Lattice parameter b, formation energy and volume per atom of crystals of space group Pm that contain tellurium: Calculated Values

This table covers 8 crystals of space group Pm that contain tellurium. Their lattice parameter b, formation energy and volume per atom come from PBE+D3(BJ) calculations run in GPAW.

```
crystal          b (Å)  formation energy (eV/atom)  volume per atom (Å³)
Al4Ga2In2Te3Se5   3.93                      -0.456                27.824
PdPtTe2Se2        3.91                      -0.357                21.537
Bi4Sb4Te3Se3S6    4.07                      -0.286                27.134
TiPtTe2Se2        3.73                      -0.589                22.639
ReMo3Te4S4        3.28                      -0.519                20.256
Ta3ReTe4S4        3.41                      -0.701                21.484
WMoTe4            3.48                      -0.177                24.270
Al2Ga6Te3Se3S2    3.85                      -0.495                25.823
```

At 4.07 Å, the lattice parameter b of Bi4Sb4Te3Se3S6 is the largest in the set, and at 3.28 Å, that of ReMo3Te4S4 is the smallest. Crystals with a larger volume per atom mostly have a larger lattice parameter b as well. Compare WMoTe4 with PdPtTe2Se2: the volume per atom is 24.270 Å³ against 21.537 Å³, while the lattice parameter b is 3.48 Å against 3.91 Å, so WMoTe4 has the smaller lattice parameter b despite the larger volume per atom. Of the crystals listed, 5 contain selenium. Their mean lattice parameter b is 3.90 Å, while that of the others is 3.39 Å.